The table lists formation energy and mean nearest-neighbour distance for 9 crystals of space group Pnma, calculated with SevenNet-l3i5 in SevenNet.

| crystal | formation energy (eV/atom) | mean nearest-neighbour distance (Å) |
|---|---|---|
| NiSi | -0.5172 | 2.287 |
| CaZrO3 | -3.2496 | 2.167 |
| HfSi | -0.8278 | 2.587 |
| NbCrP | -0.7608 | 2.423 |
| MnP | -0.6553 | 2.269 |
| HfPdSi | -0.9563 | 2.579 |
| SrCO3 | -2.2779 | 1.542 |
| Na2Te | -0.9274 | 3.129 |
| Ni2Si | -0.5663 | 2.322 |

The formation energy ranges from -3.2496 eV/atom for CaZrO3 to -0.5172 eV/atom for NiSi. In this table, mean nearest-neighbour distance and formation energy appear unrelated. The mean formation energy is -0.7169 eV/atom among the 4 crystals that contain silicon and -1.5742 eV/atom among the rest.